### Density, effective electron mass and minimum direct gap across a set of crystals that contain cadmium

For 18 crystals that contain cadmium, we calculated the density, effective electron mass and minimum direct gap with LDA, running CP2K 2026.2. Here is what came out.

\begin{tabular}{lrrr}
\hline
crystal & density (g/cm³) & electron mass (mₑ) & minimum direct gap (eV) \\
\hline
ZnCdHgTe3 (Imm2) & 6.687 & 0.030 & 0.319 \\
CdPbI4 (P3m1) & 6.270 & 0.446 & 2.080 \\
ZnCdSn2O4 (Imm2) & 6.228 & 0.799 & 1.021 \\
Cd4Pb4SeS7 (Cm) & 6.008 & 0.871 & 1.531 \\
CdI2 (P6\_3mc) & 5.926 & 0.380 & 2.212 \\
ZnCdTe2 (P3m1) & 5.921 & 0.074 & 0.768 \\
ZnCd3Te2Se2 (Cm) & 5.888 & 0.049 & 0.402 \\
Cd5Se4S (R3m) & 5.620 & 0.045 & 0.393 \\
Cd3Se2S (Imm2) & 5.518 & 0.053 & 0.489 \\
Zn3CdHgS5 (R3m) & 5.320 & 0.105 & 0.596 \\
Al2CdTe4 (I-4) & 5.183 & 0.294 & 1.835 \\
CaCd2P2 (P-3m1) & 5.126 & 0.106 & 0.839 \\
Cd3Br4Cl2 (P-1) & 5.106 & 0.257 & 2.832 \\
Zn3Cd3SeS5 (Cm) & 4.875 & 0.117 & 1.116 \\
ZnCd7S8 (P3m1) & 4.859 & 0.109 & 0.962 \\
Zn3CdSeS3 (P3m1) & 4.824 & 0.129 & 1.242 \\
KCdCO3F (P-6m2) & 4.081 & 0.405 & 1.836 \\
MgCdCl4 (P2/c) & 3.469 & 0.377 & 3.666 \\
\hline
\end{tabular}

As a rough rule here, the larger the effective electron mass, the larger the minimum direct gap. Compare ZnCdSn2O4 with Cd3Br4Cl2. The effective electron mass is larger for ZnCdSn2O4 (0.799 mₑ against 0.257 mₑ), but the minimum direct gap of ZnCdSn2O4 is smaller (1.021 eV against 2.832 eV). As is usual for LDA, expect slightly smaller volumes than measured and therefore slightly higher densities.